**Calculated Debye temperature and Young's modulus for crystals of four elements**

Here are 16 crystals of four elements with their Debye temperature and Young's modulus. The values were calculated with MACE-MPA-0, using MACE.

| crystal | structure | elastic Debye temperature (K) | Young's modulus (GPa) |
|---|---|---|---|
| MnNi9PdPt | P4mm | 433 | 235.8 |
| Sc2GaInSe6 | P-6m2 | 187 | 35.8 |
| Cs2TlMoF6 | Fm-3m | 152 | 22.3 |
| Ti5NiSi2B | Amm2 | 588 | 222.2 |
| AlGaInN3 | P3m1 | 543 | 206.4 |
| Ca3Li3CdPb | R-3m | 184 | 25.1 |
| HfSi2SnO8 | P1 | 303 | 51.9 |
| In4Au4Sn3Sb | Pm | 137 | 37.5 |
| BaSrI2O | Ima2 | 142 | 24.5 |
| Si3Ge2PbC6 | P31m | 603 | 252.7 |
| Zn3HgSeS3 | P3m1 | 254 | 65.0 |
| Ga3CuAs2Se2 | P-4m2 | 273 | 73.9 |
| Lu2SiGeO7 | Cm | 435 | 161.5 |
| MnAlCoSi | F-43m | 580 | 244.9 |
| Sc2GaAuGe2 | Pmm2 | 248 | 77.5 |
| Ta4Nb2CN2 | P1 | 403 | 283.5 |

The Debye temperature is highest for Si3Ge2PbC6 (603 K) and lowest for In4Au4Sn3Sb (137 K). The Debye temperature and the Young's modulus mostly move together in this table, with a higher Debye temperature usually meaning a higher Young's modulus. The tendency does not hold for Ti5NiSi2B and Ta4Nb2CN2. Although Ti5NiSi2B has a higher Debye temperature (588 K against 403 K), its Young's modulus (222.2 GPa) is lower than that of Ta4Nb2CN2 (283.5 GPa). A further case is HfSi2SnO8 compared with Sc2GaAuGe2. Its Debye temperature is higher, 303 K rather than 248 K, while its Young's modulus is lower, 51.9 GPa rather than 77.5 GPa. If you separate out the 5 crystals that contain silicon, their mean Debye temperature is 502 K, compared with 269 K for the rest.